Computed outward shift of the neighbours, maximum shift of a host atom and defect formation energy for titanium vacancies

Below are the outward shift of the neighbours, maximum shift of a host atom and defect formation energy for 9 titanium vacancies. I computed every value with PET-OMat-S in UPET.

| crystal | crystal structure | defect | mean outward shift of neighbours (Å) | max. shift of a host atom (Å) | defect formation energy (eV) |
|---|---|---|---|---|---|
| Ti | P6/mmm | Ti vacancy (14-fold site), cell of 35 atoms | 0.031 | 0.03 | 2.792 |
| TiNbAlC | P-3m1 | Ti vacancy, cell of 31 atoms | 0.087 | 0.09 | 5.078 |
| TiTaAl2 | C2/m | Ti vacancy (next to 8 Al, 2 Ta and 2 Ti), cell of 35 atoms | -0.021 | 0.05 | 2.030 |
| TiTaC2 | R-3m | Ti vacancy, cell of 27 atoms | 0.055 | 0.07 | 5.833 |
| TiMo | Cmmm | Ti vacancy, cell of 31 atoms | -0.030 | 0.11 | 2.650 |
| Zr2Ti3N5 | R-3m | Ti vacancy (site 1 of 2), cell of 39 atoms | 0.089 | 0.10 | 3.425 |
| TiTaCN | P4/mmm | Ti vacancy, cell of 31 atoms | 0.031 | 0.06 | 3.930 |
| TiVBe4 | F-43m | Ti vacancy, cell of 23 atoms | 0.001 | 0.13 | 3.306 |
| HfTi4N5 | C2/m | Ti vacancy (site 1 of 2), cell of 29 atoms | 0.078 | 0.12 | 2.893 |

The Ti vacancy in TiTaC2 has the highest defect formation energy in the table (5.833 eV), and the Ti vacancy in TiTaAl2 has the lowest defect formation energy (2.030 eV). I see a tendency for the defect formation energy to be higher where the outward shift of the neighbours is larger. Compare the Ti vacancy in Zr2Ti3N5 and the Ti vacancy in TiTaC2. The outward shift of the neighbours of the Ti vacancy in Zr2Ti3N5 is larger (0.089 Å against 0.055 Å), and still its defect formation energy is lower (3.425 eV against 5.833 eV). There is one more case of this kind. Although the outward shift of the neighbours of the Ti vacancy in HfTi4N5 (0.078 Å) is larger than that of the Ti vacancy in TiTaCN (0.031 Å), the defect formation energy of the Ti vacancy in HfTi4N5 is lower, 2.893 eV compared with 3.930 eV for the Ti vacancy in TiTaCN. Mean defect formation energy: 4.947 eV over the 3 crystals that contain carbon, 2.849 eV over all others. The defects here are neutral. Their energies refer to exchanging atoms with the pure elements.